**Band gap on the k-point mesh and maximum atomic spin moment for a set of crystals of four elements**

We calculate the band gap on the k-point mesh and maximum atomic spin moment of 10 crystals of four elements. We use r2SCAN and run the calculations in VASP. The table below shows the results. The geometries are those relaxed with PBE+U, not with the method used for the values. Gaps under 0.1 eV are given as zero. The mean atomic mass is not a calculated result. It follows from the formula alone.

| crystal | structure | mean atomic mass (u) | gap on the k-point mesh (eV) | max. spin moment of an atom (μB) |
|---|---|---|---|---|
| RbVWO6 | Ima2 | 46 | 2.15 | 0.00 |
| Mn2NiWO6 | R3 | 45 | 1.38 | 4.48 |
| K2VZnO4 | Cmc2_1 | 32 | 0.67 | 0.94 |
| Ta2FePb3O9 | Cm | 79 | 0.79 | 3.66 |
| Sr2CrBiO5 | Ima2 | 57 | 0.27 | 2.87 |
| Ba2MnCrO6 | Fm-3m | 48 | 0.00 | 2.69 |
| Ba5VNi2O10 | I4/mmm | 56 | 0.00 | 1.24 |
| CoNi9Cu2O16 | P-4m2 | 35 | 0.00 | 2.86 |
| Ca2CrRuO6 | P4/mmm | 33 | 0.00 | 2.59 |
| HfNb2NiO8 | P2 | 46 | 2.36 | 1.70 |

The band gap on the k-point mesh neither rises nor falls in any clear way with the maximum atomic spin moment here. The mean band gap on the k-point mesh is 0.09 eV for the 3 crystals that contain chromium and 1.05 eV for all others.